VASP 6.6.1 calculations with PBEsol supplied the heat capacity at 300 K and mean nearest-neighbour distance of the 11 crystals that contain hafnium tabulated below.

<table>
<tr><th>crystal</th><th>isobaric heat capacity at 300 K (J/(K·mol of atoms))</th><th>mean nearest-neighbour distance (Å)</th></tr>
<tr><td>Hf2TiB6 (R-3m)</td><td>16</td><td>1.9966</td></tr>
<tr><td>HfAlB4 (Pmmm)</td><td>16</td><td>1.9733</td></tr>
<tr><td>HfTa3B8 (P6/mmm)</td><td>17</td><td>2.0001</td></tr>
<tr><td>HfGeO4 (I4_1md)</td><td>19</td><td>1.9149</td></tr>
<tr><td>HfO2 (P4_2/nmc)</td><td>19</td><td>2.0573</td></tr>
<tr><td>HfBeSi (P6_3/mmc)</td><td>20</td><td>2.3392</td></tr>
<tr><td>ZrHfNi4Si4 (Cmmm)</td><td>22</td><td>2.3686</td></tr>
<tr><td>ScHfNi4Si4 (Cmmm)</td><td>22</td><td>2.3713</td></tr>
<tr><td>Hf3Be (P6_3/mmc)</td><td>24</td><td>2.8700</td></tr>
<tr><td>Hf2Hg (I4/mmm)</td><td>25</td><td>3.0170</td></tr>
<tr><td>HfTi3 (Cu3Au type)</td><td>25</td><td>2.9315</td></tr>
</table>

Among the 3 crystals that contain boron, the heat capacity at 300 K averages 16 J/(K·mol of atoms). The remaining crystals average 22 J/(K·mol of atoms). A larger mean nearest-neighbour distance goes, on the whole, with a higher heat capacity at 300 K. Against the trend, Hf2TiB6 combines a larger mean nearest-neighbour distance than HfGeO4 (1.9966 Å versus 1.9149 Å) with a lower heat capacity at 300 K (16 J/(K·mol of atoms) versus 19 J/(K·mol of atoms)).